The lattice parameter b, lattice parameter c and mean nearest-neighbour distance of 6 crystals of space group Fmm2 that contain arsenic were calculated with Quantum ESPRESSO 7.5 at the PBE level and are collected in the table. The mean atomic mass column is derived from the formula and is not a result of the runs.

| crystal | b (Å) | c (Å) | mean nearest-neighbour distance (Å) | mean atomic mass (u) |
|---|---|---|---|---|
| Be6BiAsP2 | 7.547 | 10.96 | 2.2643 | 40.0 |
| Al3GaAs2P2 | 7.948 | 11.25 | 2.4178 | 45.3 |
| Al3InAs2P2 | 8.108 | 11.43 | 2.4386 | 50.9 |
| Al3SbAs2P2 | 8.706 | 11.21 | 2.4360 | 51.8 |
| Li2Ag2Sn2SbAs3 | 9.093 | 12.15 | 2.6783 | 81.4 |
| Li2Ag2Sn2Sb3As | 9.413 | 12.46 | 2.7170 | 90.7 |

The order by mean atomic mass matches the order by lattice parameter b without exception. The mean lattice parameter b is 9.071 Å for the 3 crystals that contain antimony and 7.868 Å for the others. Li2Ag2Sn2Sb3As has the largest lattice parameter b in the table (9.413 Å), and Be6BiAsP2 the smallest lattice parameter b (7.547 Å).